CP2K 2026.2 calculations at the PBE level were carried out for 10 crystals of three elements, and the resulting band gaps are tabulated below. Structural relaxation was carried out in advance with r2SCAN. The column of mean atomic masses is taken from the formulas and does not stem from the calculations.

| crystal | structure | band gap (eV) | mean atomic mass (u) |
|---|---|---|---|
| SiGeO4 | P2_1 | 4.466 | 27.45 |
| TaNb2N3 | P-62m | 0.000 | 68.13 |
| NaZn3Al | P6/mmm | 0.000 | 49.22 |
| K2TiF6 | P-3m1 | 4.963 | 26.67 |
| BaSi6N8 | Imm2 | 3.320 | 27.86 |
| CaZn2P2 | P-3m1 | 0.890 | 46.56 |
| Cd4Te3S | Pm-3m | 0.000 | 108.06 |
| HfTi3O8 | Immm | 1.956 | 37.51 |
| AlAgTe2 | I-42d | 1.155 | 97.51 |
| TiWO4 | Cmmm | 0.000 | 49.28 |

The mean atomic mass is mostly lower where the band gap is larger. An exception is formed by AlAgTe2 and NaZn3Al: the band gap of AlAgTe2 (1.155 eV) is larger than that of NaZn3Al (0.000 eV), yet its mean atomic mass (97.51 u) is higher than that of NaZn3Al (49.22 u).